Calculated density, mean nearest-neighbour distance and minimum direct gap for crystals that contain tantalum

The following table gives the density, mean nearest-neighbour distance and minimum direct gap for 10 crystals that contain tantalum. These values come from AM05 calculations carried out in VASP. The column of mean atomic mass is determined by the formula, not by the calculations.

| crystal | structure | density (g/cm³) | mean nearest-neighbour distance (Å) | minimum direct gap (eV) | mean atomic mass (u) |
|---|---|---|---|---|---|
| Ba2TaBiO6 | Fm-3m | 8.0 | 2.23 | 2.54 | 76.1 |
| Sr2TaInO6 | Fm-3m | 6.9 | 2.17 | 4.26 | 56.7 |
| ScTaPb2O6 | Fm-3m | 9.2 | 2.17 | 2.57 | 73.6 |
| Sr2TaGaO6 | Fm-3m | 7.0 | 2.14 | 3.95 | 52.2 |
| Ba2TaBiO6 | Pmm2 | 7.1 | 2.13 | 2.32 | 76.1 |
| LiTaO3 | cubic perovskite | 6.4 | 2.13 | 3.05 | 47.2 |
| Ta2Pb2O7 | Fd-3m | 9.6 | 2.09 | 1.64 | 80.8 |
| TaRuCN | R3m | 12.1 | 2.06 | 0.44 | 77.0 |
| LiTaO3 | R-3c | 7.3 | 1.98 | 3.28 | 47.2 |
| Ta3VO10 | Amm2 | 5.4 | 1.82 | 1.90 | 53.8 |

Of the crystals in the table, Sr2TaInO6 has the largest minimum direct gap (4.26 eV) and TaRuCN the smallest minimum direct gap (0.44 eV). A larger minimum direct gap is, in most cases, accompanied by a lower mean atomic mass. Sr2TaInO6 departs from this trend. Its minimum direct gap is larger than that of LiTaO3 (cubic perovskite) (4.26 eV against 3.05 eV), yet its mean atomic mass is higher (56.7 u against 47.2 u).